# Maximum zone-centre phonon frequency without LO shift, formation energy and electronic permittivity for a set of crystals that contain oxygen

We calculated maximum zone-centre phonon frequency without LO shift, formation energy and electronic permittivity for 8 crystals that contain oxygen. The method was PBE, and the program was VASP.

```
crystal           structure  max. phonon at Γ, no LO shift (cm⁻¹)  formation energy (eV/atom)  electronic relative permittivity
TiCO4              I4_1/amd                                 976.4                      −1.997                              6.22
LuSc2AlO6                R3                                 631.8                      −3.342                              4.38
LaGa2BiO6                R3                                 645.8                      −2.074                              5.65
LiPbBO4                 I-4                                 876.6                      −1.686                              4.71
BaMgTi2O6              Pmm2                                 790.1                      −2.941                              4.29
GeO2                 C222_1                                1000.3                      −1.591                              2.77
KLaTi2O6               Pmm2                                 707.7                      −3.070                              6.05
HfSnO3     cubic perovskite                                 565.5                      −2.449                              7.39
```

The maximum zone-centre phonon frequency without LO shift and the formation energy tend to rise together. One exception involves BaMgTi2O6 and LaGa2BiO6. Of the two, BaMgTi2O6 has the higher maximum zone-centre phonon frequency without LO shift, 790.1 cm⁻¹ to 645.8 cm⁻¹. Its formation energy, at −2.941 eV/atom, is lower than the −2.074 eV/atom of LaGa2BiO6. A further exception is KLaTi2O6 compared with HfSnO3. The maximum zone-centre phonon frequency without LO shift of KLaTi2O6 is higher: 707.7 cm⁻¹ versus 565.5 cm⁻¹. Its formation energy is still lower: −3.070 eV/atom versus −2.449 eV/atom.